# Computed volume per atom and density of selected crystals that contain zinc

The table lists the volume per atom and density of 14 crystals that contain zinc, calculated with PBE in VASP. The mean atomic mass given in the table is obtained from the formula, not from the calculations.

```
crystal             volume per atom (Å³)  density (g/cm³)  mean atomic mass (u)
Sr3NbZn (Pm-3m)                    39.91              3.5                    84
ZnBr3 (I4/mmm)                     30.80              4.1                    76
ZnIn2S4 (P-3m1)                    26.94              3.7                    60
Zn5Se2S3 (Cm)                      21.54              4.5                    58
Zn3BiO (P-62m)                     21.29              6.6                    84
ZnPbF (Pmmn)                       20.92              7.7                    97
ZnBe3Se4 (P3m1)                    18.92              4.5                    51
ZnBe5Se6 (P31m)                    18.33              4.4                    49
Zn2SnN2 (P-4m2)                    15.61              5.9                    55
ZnO (I4_1md)                       15.52              4.4                    41
Zn6O (P3m1)                        14.79              6.5                    58
Zn2N (P3m1)                        14.52              5.5                    48
ZnGe2N2 (P6_3/mmc)                 13.40              5.9                    48
Mg2ZnO3 (P-4m2)                    11.35              4.0                    27
```

The largest volume per atom in the table is that of Sr3NbZn, 39.91 Å³, and the smallest is that of Mg2ZnO3, 11.35 Å³. Crystals with a higher mean atomic mass mostly also have a larger volume per atom. One exception is ZnPbF. Its mean atomic mass is higher than that of ZnBr3 (97 u against 76 u), but its volume per atom, 20.92 Å³, is smaller than that of ZnBr3, 30.80 Å³. For the 3 crystals that contain nitrogen, the mean volume per atom is 14.51 Å³. The rest have a mean of 21.85 Å³.